**Films with (001) faces compared by band gap and electron affinity**

For 17 films with (001) faces we computed the band gap and electron affinity at the LAK level in VASP 6.6.1. The results are given in the following table. The crystal structures used here had been relaxed beforehand with PBE.

| crystal | crystal structure | film | band gap (eV) | electron affinity (eV) |
|---|---|---|---|---|
| GeO2(001) | P4_12_12 | 9.1 Å | 2.60 | 5.9 |
| CdSnO3(001) | Pnma | 5.6 Å | 1.29 | 5.3 |
| SrO(001) | rock salt | 13.0 Å | 2.74 | 1.1 |
| ScN(001) | rock salt | 20.3 Å | 0.48 | 3.4 |
| ZnSn2O5(001) | Cmcm | 10.4 Å | 1.18 | 5.7 |
| Ag2SO4(001) | Fddd | 15.3 Å | 1.67 | 4.8 |
| SnO2(001) | I4_1/amd | 20.8 Å | 0.42 | 6.2 |
| LiAlO2(001) | P4_12_12 | 6.3 Å | 4.36 | 2.3 |
| LuNbO4(001) | P2_1 | 10.7 Å | 2.85 | 1.2 |
| TlCl(001) | rock salt | 16.3 Å | 3.06 | 2.8 |
| KBr(001) | rock salt | 13.4 Å | 4.62 | 1.4 |
| Ag2CO3(001) | P2_1/m | 5.0 Å | 1.82 | 4.3 |
| Si(001) | diamond | 9.6 Å, H-capped | 1.90 | 3.5 |
| TiO2(001) | C2/m | 6.3 Å | 3.07 | 4.2 |
| NaBiO2(001) | C2/c | 9.6 Å | 2.35 | 2.4 |
| CoSbS(001) | P2_13 | 11.7 Å | 0.50 | 4.4 |
| Bi2Se3(001) | Pnma | 22.9 Å | 1.43 | 4.2 |

For the band gap, the range runs from 0.42 eV for SnO2(001) up to 4.62 eV for KBr(001). On the whole, the band gap goes down as the electron affinity goes up: where the electron affinity is larger, the band gap is mostly smaller. The trend does not hold for GeO2(001) and ScN(001). The electron affinity is 5.9 eV for GeO2(001) and 3.4 eV for ScN(001), while the band gap is 2.60 eV for GeO2(001), which is larger than the 0.48 eV of ScN(001).